The table lists 13 point defects in crystals that contain tungsten with their distance to the site's neighbours and density of states near the Fermi level. We calculated these values with r2SCAN, using VASP 6.6.1.

| crystal | crystal structure | defect | mean distance to neighbours (Å) | DOS within 0.4 eV of the Fermi level (states/eV per atom) |
|---|---|---|---|---|
| Al12W | Im-3 | Ge-doped, cell of 26 atoms | 2.826 | 0.3 |
| TiRu5W4 | P4/mmm | 25% Ta | 2.817 | 0.8 |
| Ti3WSi3Ge | Pm | 16.7% Al | 2.805 | 0.5 |
| Al7Pt3WMo | P312 | 11.1% Ga | 2.776 | 0.4 |
| Ta2W3Si8Ge2 | Fmm2 | 25% Ga | 2.674 | 0.2 |
| W3MoSi8 | Cmmm | 6.25% Ge | 2.645 | 0.1 |
| WMoSi4 | Cmme | 12.5% Ge | 2.640 | 0.1 |
| W2MoN3 | P-62c | Sn-doped, cell of 36 atoms | 2.438 | 0.4 |
| NbWS4 | – | 12.5% P, sheet | 2.426 | 0.5 |
| V2W2MoC3N2 | Cm | 16.7% S | 2.279 | 0.2 |
| TaWN2 | Pmm2 | 25% O | 2.276 | 0.5 |
| NbW2CN2 | Amm2 | 10% O | 2.256 | 0.3 |
| Ti4WC5 | R-3m | 8.33% Nb | 2.194 | 0.2 |

The table gives no clear link between the density of states near the Fermi level and the distance to the site's neighbours. Ge-doped Al12W has the largest distance to the site's neighbours in the table, at 2.826 Å. Ti4WC5 with 8.33% Nb has the smallest, at 2.194 Å.